7 elemental crystals, each with its bulk modulus, Young's modulus, Poisson's ratio and volume per atom. The numbers come from my PBE+D3(BJ) calculations in the unnamed plane-wave code.

| crystal | structure | bulk modulus (GPa) | Young's modulus (GPa) | Poisson's ratio | volume per atom (Å³) |
|---|---|---|---|---|---|
| As | Pm-3m | 90.1 | 111.2 | 0.29 | 19.426 |
| As | R-3m | 57.0 | 106.2 | 0.19 | 20.879 |
| As | Cmce | 36.7 | 53.1 | 0.26 | 21.734 |
| S | P3_221 | 16.1 | 23.3 | 0.26 | 23.832 |
| Se | P3_221 | 27.3 | 45.7 | 0.22 | 24.485 |
| Se | P3_121 | 27.3 | 45.3 | 0.22 | 24.485 |
| Te | P3_121 | 36.0 | 58.3 | 0.23 | 32.103 |

Crystals with a higher bulk modulus mostly have a smaller volume per atom. One exception: Te has a higher bulk modulus than S, 36.0 GPa against 16.1 GPa, but its volume per atom is larger, 32.103 Å³ against 23.832 Å³. The bulk modulus hardly differs between As (Cmce) (36.7 GPa) and Te (36.0 GPa). The volume per atom does: 21.734 Å³ against 32.103 Å³. Crystals that contain arsenic (3 of them) show a mean volume per atom of 20.680 Å³. The others show 26.226 Å³. The volume per atom ranges from 19.426 Å³ for As (Pm-3m) to 32.103 Å³ for Te.